## Young's modulus and minimum optical phonon frequency across crystals of space group Cm

Here we give the Young's modulus and minimum optical phonon frequency for 12 crystals of space group Cm. These are calculated values, obtained with MACE-MPA-0+D3(BJ) in MACE.

| crystal | Young's modulus (GPa) | min. optical phonon at Γ (cm⁻¹) |
|---|---|---|
| In3BiTe5Se | 33.8 | 20 |
| Ga3Te2Se | 36.0 | 37 |
| InSb3Te4Se2 | 36.4 | 41 |
| BiSb3Te4Se2 | 45.4 | 45 |
| In3AsPN | 70.7 | 59 |
| Al2GaIn2As5 | 72.4 | 52 |
| NbReWS6 | 77.8 | 82 |
| Al3Ga3SbAs5 | 85.1 | 53 |
| W4Te3Se5 | 90.7 | 22 |
| Zr3HfO8 | 125.2 | 79 |
| In2SiGeO7 | 136.0 | 97 |
| ScAl3O6 | 175.3 | 87 |

- The highest Young's modulus in the table, 175.3 GPa, is found for ScAl3O6. At the other end, In3BiTe5Se has the lowest Young's modulus, 33.8 GPa.
- Sorting the table by Young's modulus shows the minimum optical phonon frequency mostly increasing along with it.
- Compare W4Te3Se5 and In3AsPN. The Young's modulus of W4Te3Se5 (90.7 GPa) is higher than that of In3AsPN (70.7 GPa), but the minimum optical phonon frequency of W4Te3Se5 (22 cm⁻¹) is lower than that of In3AsPN (59 cm⁻¹).
- If we split the table into crystals that contain oxygen and those that do not, the 3 in the first group have a mean Young's modulus of 145.5 GPa and the rest a mean of 60.9 GPa.